Below are the gap between filled and empty levels, change in volume per atom and distance to the site's neighbours of 8 point defects in crystals that contain oxygen. They were calculated, not measured. The method was r2SCAN, and the program was the unnamed code.

```
crystal   crystal structure                      defect  gap between filled and empty levels (eV)  change in volume (%)  mean distance to neighbours (Å)
MoBi6O12                R-3                     8.33% S                                     1.948                   8.9                             2.68
SnO2               P4_2/mnm  Se-doped, cell of 24 atoms                                     0.834                   6.0                             2.46
GeO2                 rutile                    6.25% Pb                                     2.085                   3.0                             2.09
Ta2O5                  Pmmn                       5% Si                                     0.567                   2.8                             2.05
ZnWO4                  P2/c  Hf-doped, cell of 24 atoms                                     0.000                   0.9                             2.09
Mg2CdO3               P-3m1   N-doped, cell of 24 atoms                                     0.000                   0.8                             2.24
TiO2               I4_1/amd                      10% Pd                                     1.964                   0.5                             1.98
Bi2SeO2              I4/mmm                      25% Ga                                     0.925                  -2.1                             1.90
```

Crystals with a larger change in volume per atom mostly have a larger distance to the site's neighbours as well. Ta2O5 with 5% Si and N-doped Mg2CdO3 go against this tendency. Ta2O5 with 5% Si has the larger change in volume per atom, 2.8 % against 0.8 %. Yet its distance to the site's neighbours is smaller, 2.05 Å against 2.24 Å. No crystal in the table exceeds the change in volume per atom of MoBi6O12 with 8.33% S, which is 8.9 %. None falls below that of Bi2SeO2 with 25% Ga, which is -2.1 %.